## Survey of crystals of space group Pm that contain sulfur with respect to formation energy and band gap

Calculations with rev-vdW-DF2 in Quantum ESPRESSO 7.5 were carried out for 13 crystals of space group Pm that contain sulfur. The table gives the resulting formation energy and band gap. The mean atomic mass is obtained from the composition and does not depend on the calculations.

| crystal | formation energy (eV/atom) | mean atomic mass (u) | band gap (eV) |
|---|---|---|---|
| ReTeS | -0.175 | 115.3 | 0.00 |
| Ge2Pb2Te2SeS | -0.278 | 115.7 | 0.00 |
| Pt2Te2SeS | -0.348 | 126.1 | 0.00 |
| BiSb3Se5S | -0.297 | 100.1 | 0.19 |
| MoTeS | -0.595 | 85.2 | 0.37 |
| W2Mo2Te6SeS | -0.271 | 119.7 | 0.57 |
| WMo3Te3Se3S2 | -0.536 | 96.3 | 0.63 |
| WMo3Te4Se3S | -0.436 | 104.3 | 0.73 |
| WMo3Te2S6 | -0.784 | 76.6 | 0.74 |
| Mo4Se5S3 | -0.814 | 72.9 | 0.77 |
| Ge6Sn2Se5S3 | -0.348 | 72.8 | 0.77 |
| W3MoTeSe2S5 | -0.760 | 91.1 | 0.80 |
| Ge3PbS4 | -0.445 | 69.2 | 0.95 |

The mean band gap is 0.66 eV for the 7 crystals that contain molybdenum and 0.32 eV for all other crystals in the table. A higher mean atomic mass mostly goes together with a smaller band gap in this table. The tendency does not hold for WMo3Te4Se3S and MoTeS: with 104.3 u the mean atomic mass of WMo3Te4Se3S is higher than the 85.2 u of MoTeS, while the band gap of WMo3Te4Se3S, 0.73 eV, is larger than that of MoTeS, 0.37 eV.